## Computed density, elastic constant C11, Young's modulus and density of states near the Fermi level of crystals of space group I4/m

The table that follows gives calculated values of density, elastic constant C11, Young's modulus and density of states near the Fermi level for 9 crystals of space group I4/m. All calculations were run in the unnamed plane-wave code with r2SCAN.

\begin{tabular}{lrrrr}
\hline
crystal & density (g/cm³) & C11 (GPa) & Young's modulus (GPa) & DOS within 0.2 eV of the Fermi level (states/eV per atom) \\
\hline
Sr2LiRuO6 & 5.3 & 179.85 & 102 & 0.37 \\
Co4W & 12.1 & 367.47 & 275 & 0.72 \\
Cu4W & 11.7 & 260.59 & 102 & 0.64 \\
Au4W & 19.0 & 229.03 & 89 & 0.91 \\
Zr5Se4 & 6.4 & 114.84 & 91 & 0.63 \\
Ni4W & 12.2 & 368.18 & 280 & 0.87 \\
Nb5Se4 & 7.6 & 172.54 & 143 & 0.51 \\
Sn4S5 & 4.8 & 89.51 & 58 & 0.38 \\
Hf5Se4 & 10.5 & 135.25 & 129 & 0.43 \\
\hline
\end{tabular}

No crystal in the table exceeds Ni4W in Young's modulus (280 GPa), and none falls below Sn4S5 (58 GPa). Broadly speaking, elastic constant C11 and Young's modulus move together: the crystals whose elastic constant C11 is higher mostly show a higher Young's modulus. Counter to this trend, the elastic constant C11 of Au4W (229.03 GPa) is higher than that of Hf5Se4 (135.25 GPa), and yet the Young's modulus of Au4W (89 GPa) is lower than that of Hf5Se4 (129 GPa). Splitting the table, one finds a mean Young's modulus of 186 GPa among the 4 crystals that contain tungsten and of 105 GPa among the others.